The table below lists the maximum gap near the Fermi level and change in volume per atom of 13 point defects in crystals that contain oxygen, as calculated with HSE06 in the unnamed plane-wave code.

| crystal | crystal structure | defect | max. gap near the Fermi level (eV) | change in volume (%) |
|---|---|---|---|---|
| Y2Si2O7 | C2/m | 25% Sc | 6.678 | -3.259 |
| CaWO4 | I4_1/a | 25% Ba | 5.949 | 7.375 |
| MgAl2O4 | spinel | Se-doped, cell of 56 atoms | 5.312 | 2.775 |
| LaVO4 | P2_1/c | Ta-doped, cell of 24 atoms | 5.191 | 1.875 |
| Sc2O3 | C2/m | Sn-doped, cell of 30 atoms | 4.588 | 1.512 |
| In2Si2O7 | C2/m | Zr-doped, cell of 44 atoms | 4.564 | 1.232 |
| SiO2 | rutile | 12.5% Se | 4.292 | 5.826 |
| AlBiO3 | R3c | 7.14% Sb | 4.096 | 0.334 |
| TiO2 | Pnma | 12.5% Sb | 3.404 | 2.919 |
| LiTaO3 | R3c | Ag-doped, cell of 70 atoms | 2.937 | -0.426 |
| Bi2O3 | P31c | 6.25% Cd | 2.400 | 1.821 |
| LaGaO3 | R-3c | 4.17% P | 2.046 | 3.952 |
| ZnO | zinc blende | Se-doped, cell of 32 atoms | 2.039 | 4.232 |

The change in volume per atom ranges from -3.259 % for Y2Si2O7 with 25% Sc to 7.375 % for CaWO4 with 25% Ba. The values of the maximum gap near the Fermi level and of the change in volume per atom show no evident relation to each other in this table.